We ran TASK calculations in GPAW for 8 crystals of three elements. The table shows the resulting maximum atomic spin moment and band gap. We did not relax the structures again here. They had already been relaxed with r2SCAN. The mean atomic mass follows directly from each formula.

```
crystal   structure  mean atomic mass (u)  max. spin moment of an atom (μB)  band gap (eV)
Rb2VF6        Fm-3m                    37                               1.1          0.000
Rb2MnF6       Fm-3m                    38                               3.0          3.384
KFeSe2         C2/c                    63                               3.6          1.486
MnCdSe2          Cm                    81                               4.5          2.416
K2ReBr6       Fm-3m                    83                               2.5          2.498
NaMnBi       P4/nmm                    96                               4.3          1.447
MnCdTe2          Cm                   106                               4.5          2.473
Cs2MnTe2       Ibam                   115                               4.5          2.870
```

A higher mean atomic mass mostly goes with a larger maximum atomic spin moment here. K2ReBr6 breaks the pattern when set beside KFeSe2. Its mean atomic mass is higher (83 u against 63 u). Its maximum atomic spin moment, however, is smaller (2.5 μB against 3.6 μB). Among the entries, 5 contain manganese. Their maximum atomic spin moment averages 4.2 μB, while the other crystals average 2.4 μB.